The table below lists the mean nearest-neighbour distance and density of 13 crystals of four elements, as calculated with PBE in VASP. The mean atomic mass is not a result of the calculations. It follows directly from the chemical formula.

```json
[
  {"crystal": "YSc4AlN6 (Cm)", "mean nearest-neighbour distance (Å)": 2.1895, "density (g/cm³)": 4.5, "mean atomic mass (u)": 31.6},
  {"crystal": "TaBiN2Cl2 (Cmmm)", "mean nearest-neighbour distance (Å)": 2.2485, "density (g/cm³)": 7.0, "mean atomic mass (u)": 81.5},
  {"crystal": "Zr2TiMoSi4 (Pm)", "mean nearest-neighbour distance (Å)": 2.5353, "density (g/cm³)": 5.6, "mean atomic mass (u)": 54.8},
  {"crystal": "K2SnH6O6 (R-3)", "mean nearest-neighbour distance (Å)": 1.3056, "density (g/cm³)": 3.0, "mean atomic mass (u)": 19.9},
  {"crystal": "Cs4SnPI3 (P-6m2)", "mean nearest-neighbour distance (Å)": 3.4949, "density (g/cm³)": 3.3, "mean atomic mass (u)": 118.0},
  {"crystal": "Ga3In3Te5Se (Pm)", "mean nearest-neighbour distance (Å)": 2.9501, "density (g/cm³)": 6.3, "mean atomic mass (u)": 105.9},
  {"crystal": "CaLa4HgSe8 (I-4)", "mean nearest-neighbour distance (Å)": 2.9554, "density (g/cm³)": 6.3, "mean atomic mass (u)": 102.0},
  {"crystal": "LiSc2AuO4 (C2/m)", "mean nearest-neighbour distance (Å)": 1.9933, "density (g/cm³)": 5.5, "mean atomic mass (u)": 44.7},
  {"crystal": "Li3HgB4C4 (P2/m)", "mean nearest-neighbour distance (Å)": 1.9008, "density (g/cm³)": 4.5, "mean atomic mass (u)": 26.1},
  {"crystal": "PdPtSiGe (Pmc2_1)", "mean nearest-neighbour distance (Å)": 2.4806, "density (g/cm³)": 10.5, "mean atomic mass (u)": 100.6},
  {"crystal": "LuScAl2O6 (I-42m)", "mean nearest-neighbour distance (Å)": 1.9403, "density (g/cm³)": 6.3, "mean atomic mass (u)": 37.0},
  {"crystal": "Mg2Hg3Te4S (Cm)", "mean nearest-neighbour distance (Å)": 2.7307, "density (g/cm³)": 5.9, "mean atomic mass (u)": 119.3},
  {"crystal": "TaNbAl2O8 (C2/m)", "mean nearest-neighbour distance (Å)": 1.9591, "density (g/cm³)": 6.0, "mean atomic mass (u)": 38.0}
]
```

A tendency can be seen in the table: a higher mean atomic mass mostly comes with a larger mean nearest-neighbour distance. An exception is Mg2Hg3Te4S. Its mean atomic mass of 119.3 u exceeds the 102.0 u of CaLa4HgSe8, but its mean nearest-neighbour distance, 2.7307 Å, is smaller than that of CaLa4HgSe8, 2.9554 Å.

Another case that does not follow the tendency concerns TaNbAl2O8 and YSc4AlN6. TaNbAl2O8 has the higher mean atomic mass of the two (38.0 u compared with 31.6 u), whereas its mean nearest-neighbour distance is smaller, at 1.9591 Å compared with 2.1895 Å for YSc4AlN6. The largest mean nearest-neighbour distance is found for Cs4SnPI3 and the smallest for K2SnH6O6.